### Table: density, mean nearest-neighbour distance and lattice parameter c of crystals of space group I4/mcm that contain sulfur

I've put the density, mean nearest-neighbour distance and lattice parameter c of 6 crystals of space group I4/mcm that contain sulfur into the table below. The figures come from WC calculations run in SIESTA. I worked out the mean atomic mass from each formula, so it isn't a product of the calculations.

```
crystal,mean atomic mass (u),density (g/cm³),mean nearest-neighbour distance (Å),c (Å)
SrS2,50.58,3.60,2.4503,7.66
InAgS2,71.70,5.89,2.6422,6.47
KInS2,54.51,3.63,2.7165,6.71
InTlS2,95.83,6.34,2.7203,6.67
RbInS2,66.10,4.09,2.7400,6.79
CsInS2,77.96,4.41,2.7616,6.92
```

In most cases a larger lattice parameter c goes with a lower density, although there are exceptions. Take CsInS2 and KInS2, which do not fit: the lattice parameter c of CsInS2 is larger (6.92 Å, against 6.71 Å for KInS2), whilst its density is higher (4.41 g/cm³, against 3.63 g/cm³).

SrS2 has the largest lattice parameter c in the table, at 7.66 Å, and InAgS2 the smallest, at 6.47 Å. KInS2 and InTlS2 have almost the same lattice parameter c (6.71 Å and 6.67 Å), but their density differs clearly (3.63 g/cm³ against 6.34 g/cm³).